## Density, volume per atom and shear modulus in crystals that contain sodium

Below you find the density, volume per atom and shear modulus of 13 crystals that contain sodium. None of these values were measured. They were calculated with PBE in Quantum ESPRESSO.

```
crystal	density (g/cm³)	volume per atom (Å³)	shear modulus (GPa)
NaPt2 (cubic Laves)	12.63	18.10	69
NaLaBiI (P4/mmm)	5.70	36.26	17
CsRbNa2H4O4 (Cm)	2.47	18.62	5
Na4H3Cl (Pm-3m)	1.52	17.83	16
NaLi3I4 (Pm-3m)	3.89	29.43	11
CsNa3F4 (Pm-3m)	3.05	18.88	16
NaNbSe2 (P6_3/mmc)	5.48	20.75	38
NaNbO3 (R3c)	4.42	12.31	43
Na2TaNbO6 (Fm-3m)	5.49	12.59	108
NaSiGeN3 (Cm)	3.93	11.67	95
NaBeAs (half-Heusler)	3.53	16.74	23
Na2LaLuO4 (I-4m2)	6.01	14.64	45
NaLuO2 (I4_1/amd)	7.51	12.71	71
```

Let us start with the shear modulus. Na2TaNbO6 has the highest shear modulus in the table, at 108 GPa. CsRbNa2H4O4 has the lowest, at 5 GPa. A pattern appears when we sort by volume per atom. As the volume per atom becomes larger, the shear modulus mostly becomes lower. Some crystals may break the pattern. Here is one exception. The volume per atom of NaLaBiI is 36.26 Å³, and that of CsRbNa2H4O4 is 18.62 Å³. So NaLaBiI has the larger volume per atom. But the shear modulus of NaLaBiI is higher: 17 GPa, compared with 5 GPa for CsRbNa2H4O4. The volume per atom hardly differs between NaPt2 (18.10 Å³) and Na4H3Cl (17.83 Å³). The shear modulus differs clearly: 69 GPa for NaPt2, 16 GPa for Na4H3Cl.

The method PBE usually gives slightly larger volumes than measured. This in turn gives slightly lower densities. Not every crystal here has been made. Some exist only on paper, and calculations of this kind cannot tell us which ones can be.